Table of defect formation energy and outward shift of the neighbours for point defects in crystals that contain aluminium

Calculations with PBE in VASP 6.6.1 provided the defect formation energy and outward shift of the neighbours of the 8 point defects in crystals that contain aluminium listed here.

| crystal | crystal structure | defect | defect formation energy (eV) | mean outward shift of neighbours (Å) |
|---|---|---|---|---|
| ScAl2Ga3N6 | Cm | N vacancy (site 1 of 6), cell of 35 atoms | 4.3 | 0.0 |
| Hf2Al4C5 | R-3m | C vacancy (next to 3 Al and 3 Hf), cell of 32 atoms | 1.1 | 0.1 |
| AlAs | zinc blende | Al-on-As antisite, cell of 32 atoms | 4.7 | 0.1 |
| LiAlAs2O7 | C2 | O vacancy (next to 1 Al, 1 As and 1 Li), cell of 32 atoms | 2.1 | 0.2 |
| AlSb | wurtzite | Al-on-Sb antisite, +1% biaxial strain in the (0001) plane, cell of 36 atoms | 2.0 | -0.1 |
| GaAl3As4 | Pm | As vacancy (site 7 of 8), cell of 31 atoms | 3.8 | -0.2 |
| ZnAl2Se4 | I-4 | Zn-on-Al antisite (site 2 of 2), cell of 35 atoms | 1.8 | 0.1 |
| Al4CuRh | I422 | Cu vacancy, cell of 23 atoms | 1.1 | 0.0 |

The O vacancy in LiAlAs2O7 shows the largest outward shift of the neighbours in the table, 0.2 Å, while the As vacancy in GaAl3As4 shows the smallest, -0.2 Å. A plot of the defect formation energy against the outward shift of the neighbours would show no clear trend for this set.

Only neutral defects are considered, and their energies assume exchange of atoms with the pure elements.